The table lists the formation energy, mean nearest-neighbour distance and density of 9 crystals that contain antimony, calculated with PBE+D3(BJ) in the unnamed plane-wave code. Mean atomic masses in the table follow from the formulas and are not outputs of the calculations.

| crystal | mean atomic mass (u) | formation energy (eV/atom) | mean nearest-neighbour distance (Å) | density (g/cm³) |
|---|---|---|---|---|
| InBi4SbTe9 (Cm) | 148 | -0.21 | 3.0438 | 7.51 |
| BiSbTe2 (P3m1) | 146 | -0.15 | 3.0585 | 7.51 |
| Bi3SbTe5Se (Cm) | 147 | -0.22 | 3.0058 | 7.48 |
| BiSb3Te5Se (R3m) | 129 | -0.17 | 3.0107 | 6.91 |
| BiSbCl (Cm) | 122 | -0.38 | 2.7157 | 6.63 |
| Sb4As4Te6Se5S (P-1) | 99 | -0.11 | 2.7497 | 6.15 |
| Sb3AsTe2Se3S (Cm) | 96 | -0.14 | 2.6431 | 5.92 |
| BiSbS3 (C2/m) | 85 | -0.42 | 2.7097 | 5.76 |
| B5SbN6 (P-6m2) | 22 | 0.68 | 1.6450 | 3.27 |

Averaged over the 6 crystals that contain bismuth, the density is 6.97 g/cm³, compared with 5.11 g/cm³ for the remaining entries. The mean atomic mass and the density tend to rise together in this table. One departure from the trend concerns Bi3SbTe5Se and BiSbTe2. The mean atomic mass is 147 u for Bi3SbTe5Se and 146 u for BiSbTe2, while the density is 7.48 g/cm³ and 7.51 g/cm³ respectively, so the density of Bi3SbTe5Se is lower.